## Densities of crystals that contain tellurium

The following table contains calculated values: the densities of 6 crystals that contain tellurium, obtained with PBE+D3(BJ) in VASP. The mean atomic mass follows from the formula and is therefore not a calculated result.

```
crystal             mean atomic mass (u)  density (g/cm³)
Na3TeH (Pm-3m)                        40            3.276
NbTe2 (C2/m)                         116            7.717
SnTe (rock salt)                     123            6.517
HgTe (P3_121)                        164            8.981
HgTe (zinc blende)                   164            7.748
HgTe (rock salt)                     164            9.855
```

The density is highest for HgTe (rock salt), at 9.855 g/cm³, and lowest for Na3TeH, at 3.276 g/cm³. A tendency can be seen in the table: a higher density mostly comes with a higher mean atomic mass. NbTe2 and SnTe form an exception: with density values of 7.717 g/cm³ and 6.517 g/cm³, the mean atomic mass of NbTe2 (116 u) is lower than that of SnTe (123 u). That SnTe is less dense than NbTe2, even with heavier atoms, follows from the greater room its atoms take up: the volume per atom is 31.38 Å³ for SnTe and 24.97 Å³ for NbTe2. The 3 crystals that contain mercury have a mean density of 8.861 g/cm³, while the others have one of 5.837 g/cm³.